For 6 crystals of space group Amm2 that contain fluorine, the following table gives the minimum optical phonon frequency, lattice parameter a and lattice parameter b. All values were calculated with PET-MAD-S 1.6+D3(BJ), using UPET 0.3.1.

| crystal | min. optical phonon at Γ (cm⁻¹) | a (Å) | b (Å) |
|---|---|---|---|
| MoGeP2F4 | -88.1 | 5.38 | 9.3101 |
| NbInF8 | 50.8 | 6.97 | 6.2869 |
| MoSiN2F4 | 56.3 | 5.64 | 8.0720 |
| MoGeN2F4 | 63.1 | 5.86 | 8.0913 |
| ScNbF8 | 79.3 | 6.94 | 6.2131 |
| TiMoN2F4 | 89.5 | 6.01 | 7.7543 |

- As a rule, though not always, the crystals whose lattice parameter b is larger are those whose lattice parameter a is smaller.
- The tendency has exceptions. One is NbInF8, which has a larger lattice parameter b than ScNbF8 (6.2869 Å against 6.2131 Å) but a lattice parameter a of 6.97 Å, larger than the 6.94 Å of ScNbF8.
- No crystal in the table exceeds NbInF8 in lattice parameter a, which reaches 6.97 Å there, and none falls below MoGeP2F4, at 5.38 Å.
- The mean lattice parameter a is 5.84 Å for the 3 crystals that contain nitrogen and 6.43 Å for the rest of the table.

Readers should take any negative value among these phonon frequencies to be an imaginary frequency. Its presence means that this form of the structure is not stable.